Below are Drude plasma energy, lattice parameter a and density of 8 crystals of space group P-6m2. They come from PBEsol calculations run in Quantum ESPRESSO 7.5. The formula of each crystal fixes its mean atomic mass. The calculations play no part in it.

```
crystal  mean atomic mass (u)  Drude plasma energy (eV)  a (Å)  density (g/cm³)
PtRu3                   124.6                     6.801  2.707            15.05
PtRh3                   126.0                     7.396  2.702            14.97
NiPtRu2                 114.0                     5.879  2.685            14.40
RhRu3                   101.5                     7.504  2.690            12.61
TiWN2                    64.9                     1.952  2.843            11.07
Nb2WCN2                  68.3                     2.571  2.929            10.68
HfTiN2                   63.6                     4.339  3.030            10.17
TiAl                     37.4                     4.323  2.904             3.79
```

RhRu3 has the highest Drude plasma energy in the table, at 7.504 eV. TiWN2 has the lowest, at 1.952 eV. Crystals with a higher Drude plasma energy mostly have a higher mean atomic mass as well. RhRu3 and PtRu3 go against the tendency. The Drude plasma energy is higher for RhRu3, at 7.504 eV against 6.801 eV. Its mean atomic mass is still lower, at 101.5 u against 124.6 u. HfTiN2 likewise runs against the tendency when compared with Nb2WCN2. The Drude plasma energy of HfTiN2 is 4.339 eV, which is higher than the 2.571 eV of Nb2WCN2. Its mean atomic mass, however, is 63.6 u and thus lower than 68.3 u. The mean Drude plasma energy is 2.954 eV among the 3 crystals that contain nitrogen. It is 6.381 eV among the others.